GPAW was used with PBE to calculate effective hole mass and formation energy. The calculations cover 18 crystals that contain phosphorus. The table below gives the results. The mean atomic mass is fixed by the composition. The calculations play no part in it.

| crystal | structure | hole mass (mₑ) | mean atomic mass (u) | formation energy (eV/atom) |
|---|---|---|---|---|
| BP | wurtzite | 0.363 | 20.89 | -0.416 |
| AlP | zinc blende | 0.345 | 28.98 | -0.637 |
| Al2GaPN2 | Cm | 0.393 | 30.45 | -0.678 |
| TaV2PO10 | Pm | 4.378 | 33.84 | -2.160 |
| Al3AsP2 | Cm | 0.305 | 36.30 | -0.581 |
| LiAlSn2P4 | I-4 | 0.288 | 49.40 | -0.305 |
| ZnGeP2 | I-42d | 0.176 | 49.99 | -0.235 |
| GaP | wurtzite | 0.232 | 50.35 | -0.406 |
| Al2GaAs2P | Cm | 0.216 | 50.75 | -0.476 |
| Na3PSe4 | P-42_1c | 0.813 | 51.98 | -0.760 |
| Al4In2As3P3 | Cm | 0.225 | 54.60 | -0.434 |
| Al6Sb2As3P | Cm | 0.240 | 55.10 | -0.379 |
| AlGa2As2P | I-4m2 | 0.154 | 57.87 | -0.406 |
| CdGeP2 | I-42d | 0.128 | 61.75 | -0.129 |
| AlIn4P5 | I-4 | 0.172 | 64.11 | -0.332 |
| BaPSe3 | P2_1/c | 1.124 | 81.04 | -1.027 |
| Sr2HgP2 | Ibam | 0.296 | 87.56 | -0.766 |
| Cs3PBr6 | Fm-3m | 0.806 | 90.91 | -1.268 |

Sorting by formation energy gives a rough picture of the effective hole mass. Crystals with a higher formation energy mostly have a smaller effective hole mass. LiAlSn2P4 and Al2GaAs2P are an example of an exception. Although the formation energy of LiAlSn2P4 is higher, at -0.305 eV/atom against -0.476 eV/atom, its effective hole mass is larger, at 0.288 mₑ against 0.216 mₑ.